# Point defects in crystals that contain silicon: change in volume per atom and distance to the site's neighbours

The table lists the change in volume per atom and distance to the site's neighbours of 11 point defects in crystals that contain silicon. All values were calculated with PBE in GPAW.

```
crystal   crystal structure                                           defect  change in volume (%)  mean distance to neighbours (Å)
Si7C                  P-43m                       As-doped, cell of 32 atoms                  4.00                           2.5019
FeSi                  P2_13                       Sn-doped, cell of 32 atoms                  4.00                           2.6774
WSi2                 I4/mmm  25% Ni, −3.6% biaxial strain in the (001) plane                  3.41                           2.6222
SiC             zinc blende                       Sb-doped, cell of 32 atoms                  2.52                           2.0866
Si5GeC4                 I-4                       In-doped, cell of 40 atoms                  2.34                           2.2275
Co4SiGe3                 R3                       Ga-doped, cell of 32 atoms                  0.79                           2.6708
Si3Ge5                 P3m1                                           20% Al                  0.62                           2.5218
SiGe3                    Cm                       Ga-doped, cell of 24 atoms                  0.27                           2.4489
Si5Ge6Sn               P31m                        P-doped, cell of 36 atoms                 -0.38                           2.4600
BaSi2             CdI2 type                       La-doped, cell of 27 atoms                 -2.14                           3.2487
Si                  diamond                                          6.25% C                 -6.97                           2.0802
```

Of all entries, La-doped BaSi2 shows the largest distance to the site's neighbours, 3.2487 Å. At the other end is Si with 6.25% C, with 2.0802 Å. Plotted against the distance to the site's neighbours, the change in volume per atom shows no clear pattern.

Distance to the site's neighbours: 2.0866 Å for Sb-doped SiC, 2.0802 Å for Si with 6.25% C. Change in volume per atom: 2.52 % and -6.97 %. Close in the first, clearly apart in the second. Among the 3 crystals that contain carbon, the mean distance to the site's neighbours is 2.2720 Å. Among the others it is 2.5913 Å.